## Calculated values of lattice parameter a, density and band gap across crystals of space group F-43m that contain phosphorus

For 10 crystals of space group F-43m that contain phosphorus, the lattice parameter a, density and band gap were calculated with PBE using VASP 6.6.1, and the results are collected in the table below. The calculations do not produce the mean atomic mass, which is determined by the formula of each crystal. These results say nothing about whether every crystal listed can actually be made. Some are known only as calculated structures.

<table>
<tr><th>crystal</th><th>a (Å)</th><th>density (g/cm³)</th><th>mean atomic mass (u)</th><th>band gap (eV)</th></tr>
<tr><td>Al2SbP</td><td>11.7414</td><td>3.4</td><td>52</td><td>0.30</td></tr>
<tr><td>Li5PO</td><td>7.4652</td><td>1.3</td><td>12</td><td>0.62</td></tr>
<tr><td>Ga2SbP</td><td>11.7437</td><td>4.8</td><td>73</td><td>0.00</td></tr>
<tr><td>CuRh2P2I2</td><td>10.8120</td><td>6.1</td><td>84</td><td>0.00</td></tr>
<tr><td>BaCaYPO6</td><td>7.9505</td><td>5.2</td><td>39</td><td>4.31</td></tr>
<tr><td>Ga8AsP7</td><td>11.0669</td><td>4.2</td><td>53</td><td>1.33</td></tr>
<tr><td>Co2CuP2I2</td><td>10.6359</td><td>5.5</td><td>71</td><td>0.00</td></tr>
<tr><td>CuIr2P2I2</td><td>10.8425</td><td>8.0</td><td>109</td><td>0.00</td></tr>
<tr><td>GaAlP2</td><td>11.0111</td><td>3.2</td><td>40</td><td>1.56</td></tr>
<tr><td>CuRu2P2I2</td><td>10.6334</td><td>6.4</td><td>83</td><td>0.00</td></tr>
</table>

For the 4 entries that contain copper, the mean band gap comes to 0.00 eV. For all other entries it is 1.35 eV. There is a broad tendency for a higher mean atomic mass to go with a smaller band gap. GaAlP2 and Li5PO go against this tendency. GaAlP2 has the higher mean atomic mass (40 u against 12 u), yet its band gap is larger (1.56 eV against 0.62 eV).